Maximum atomic spin moments for crystals that contain aluminium

Calculated maximum atomic spin moments for 9 crystals that contain aluminium are given in the table. The calculations used PBE as implemented in FLEUR MaX-R8.1. For clarity, the mean atomic mass is derived from the formula and is not a calculated result.

```
crystal     structure  max. spin moment of an atom (μB)  mean atomic mass (u)
KEuAl2Au2          Cm                               6.7                 106.5
AlInCo2Cu2       P3m1                               1.5                  64.5
AlCoNi6        P4/mmm                               1.9                  54.8
Al5Co3Ru2       P-6m2                               1.1                  51.4
Mn2ZnAl        P4/mmm                               2.6                  50.6
Al3FeCo4        Im-3m                               2.7                  46.6
Ti2AlCo        P4/mmm                               0.4                  45.4
AlCo             Imma                               0.0                  43.0
TiAl2Co       Heusler                               0.7                  40.2
```

As a rule, though not without exceptions, a larger maximum atomic spin moment goes together with a higher mean atomic mass in this table. An exception is Al3FeCo4: its maximum atomic spin moment (2.7 μB) is larger than that of AlInCo2Cu2 (1.5 μB), yet its mean atomic mass (46.6 u) is lower than that of AlInCo2Cu2 (64.5 u). At the upper end of the maximum atomic spin moment values is KEuAl2Au2 with 6.7 μB. At the lower end is AlCo with 0.0 μB.